Maximum shift of a host atom, defect formation energy and outward shift of the neighbours of point defects in crystals that contain copper

For 9 point defects in crystals that contain copper, the maximum shift of a host atom, defect formation energy and outward shift of the neighbours given below were obtained from PBE calculations carried out in VASP.

| crystal | crystal structure | defect | max. shift of a host atom (Å) | defect formation energy (eV) | mean outward shift of neighbours (Å) |
|---|---|---|---|---|---|
| Al3CuAg2 | P3m1 | Cu-on-Al antisite (next to 3 Ag and 9 Al), cell of 24 atoms | 0.0 | 0.09 | −0.02 |
| CuS | P6_3/mmc | Cu vacancy (4-fold site), cell of 35 atoms | 0.1 | 0.68 | 0.04 |
| Al4InCuS8 | R3m | S vacancy (next to 3 Al and 1 In), cell of 27 atoms | 1.4 | 2.81 | −0.12 |
| YCu4Au | F-43m | Au-on-Cu antisite, cell of 24 atoms | 0.1 | −0.32 | 0.07 |
| CuRhO2 | R-3m | Cu-on-Rh antisite, cell of 28 atoms | 0.1 | 0.31 | 0.03 |
| TaCu3S4 | P-43m | Cu-on-Ta antisite, cell of 32 atoms | 0.1 | 4.82 | −0.04 |
| CuI | zinc blende | Cu-on-I antisite, cell of 32 atoms | 0.2 | 2.74 | −0.19 |
| CuBiTeO | P4/nmm | Bi-on-Te antisite, cell of 32 atoms | 0.1 | 1.05 | 0.02 |
| AlCu | R-3m | Cu-on-Al antisite, cell of 36 atoms | 0.1 | 0.09 | −0.03 |

Outward shift of the neighbours and defect formation energy are negatively correlated in this set: crystals whose outward shift of the neighbours is larger mostly have a lower defect formation energy. Compared with the Cu-on-Al antisite in Al3CuAg2, the Cu vacancy in CuS combines a larger outward shift of the neighbours (0.04 Å versus −0.02 Å) with a higher defect formation energy (0.68 eV versus 0.09 eV), contrary to the tendency stated above. The tendency is also not followed by the Cu-on-Ta antisite in TaCu3S4 relative to the Cu-on-I antisite in CuI. The outward shift of the neighbours is larger for the Cu-on-Ta antisite in TaCu3S4 (−0.04 Å) than for the Cu-on-I antisite in CuI (−0.19 Å), whereas the defect formation energy is higher for the Cu-on-Ta antisite in TaCu3S4 (4.82 eV) than for the Cu-on-I antisite in CuI (2.74 eV). The highest defect formation energy in the table belongs to the Cu-on-Ta antisite in TaCu3S4 (4.82 eV), the lowest defect formation energy to the Au-on-Cu antisite in YCu4Au (−0.32 eV).

Only neutral defects are treated, and their energies assume that atoms are exchanged with the pure elements.